This table lists 14 crystals that contain zirconium together with their formation energy, volume per atom and electronic permittivity, each computed with LDA as implemented in VASP 6.6.1.

```
crystal             formation energy (eV/atom)  volume per atom (Å³)  electronic relative permittivity
ZrTiPb2S2O4 (I4mm)                      -2.224                 16.85                              8.21
ZrHf3O8 (P2/m)                          -3.904                 12.19                              4.85
CaZrO3 (P3m1)                           -3.616                 12.05                              4.67
ZrTiSn2O6 (P4mm)                        -2.706                 12.94                              7.15
ZrSiO4 (I4_1md)                         -3.306                 10.09                              4.62
ZrHfO4 (P-4m2)                          -3.929                 10.67                              5.39
Sr2ZrPdO6 (Fm-3m)                       -2.800                 12.51                              6.14
Sr2ZrTiO6 (P4mm)                        -3.609                 12.74                              5.18
ZrHf2TiO8 (P-42m)                       -3.830                 10.36                              5.67
ZrO2 (rutile)                           -3.799                 12.50                              5.15
Ba2ZrTiO6 (P4/mmm)                      -3.589                 13.42                              5.69
ZrTiPb2O6 (P4mm)                        -2.744                 13.04                              6.83
ZrTiGe2O6 (P4mm)                        -2.552                 12.47                              6.52
ZrTi3O8 (P2/m)                          -3.506                 10.69                              7.25
```

In broad terms, the formation energy tends to be higher where the electronic permittivity is higher. ZrHf2TiO8 and ZrSiO4 run counter to this tendency. The electronic permittivity of ZrHf2TiO8 (5.67) exceeds that of ZrSiO4 (4.62), whereas the formation energy of ZrHf2TiO8 (-3.830 eV/atom) is lower than that of ZrSiO4 (-3.306 eV/atom). Another deviation concerns ZrHfO4 and CaZrO3. Although the electronic permittivity of ZrHfO4 is higher (5.39 versus 4.67), its formation energy is lower (-3.929 eV/atom versus -3.616 eV/atom). No steady trend in the electronic permittivity is found for ZrTiGe2O6 6.52, ZrTiSn2O6 7.15, ZrTiPb2O6 6.83, whose members differ by one element from the same group. The highest electronic permittivity in the table belongs to ZrTiPb2S2O4 (8.21), and the lowest to ZrSiO4 (4.62). A mean electronic permittivity of 6.56 is obtained for the 8 crystals that contain titanium, as opposed to 5.14 for the rest of the set.

As is usual for LDA, the computed volumes are slightly too small and the densities correspondingly slightly too high. Calculations of this kind do not establish whether all of these crystals can be synthesised, and some exist only on paper.